The table below lists the minimum direct gap, minimum optical phonon frequency, mean nearest-neighbour distance and maximum zone-centre phonon frequency without LO shift of 8 crystals of space group R-3m, all of which were calculated with LDA in CP2K 2026.2.

| crystal | minimum direct gap (eV) | min. optical phonon at Γ (cm⁻¹) | mean nearest-neighbour distance (Å) | max. phonon at Γ, no LO shift (cm⁻¹) |
|---|---|---|---|---|
| B | 1.8 | 498 | 1.71 | 1198.47 |
| LaAgO2 | 2.9 | 87 | 2.11 | 605.61 |
| CdCl2 | 3.3 | 137 | 2.62 | 233.61 |
| RbLaS2 | 2.4 | 76 | 2.98 | 246.46 |
| ZnPbI4 | 1.9 | 16 | 3.00 | 159.71 |
| KScTe2 | 1.2 | 98 | 3.02 | 245.88 |
| Bi2Te3 | 0.2 | 44 | 3.09 | 141.05 |
| Ca2SbI | 1.4 | 57 | 3.10 | 218.48 |

There is a general tendency for the maximum zone-centre phonon frequency without LO shift to be lower where the mean nearest-neighbour distance is larger, even if not every crystal follows it. Against this trend, RbLaS2 combines a larger mean nearest-neighbour distance than CdCl2 (2.98 Å versus 2.62 Å) with a maximum zone-centre phonon frequency without LO shift that is higher (246.46 cm⁻¹ versus 233.61 cm⁻¹). The mean nearest-neighbour distance ranges from 1.71 Å for B up to 3.10 Å for Ca2SbI.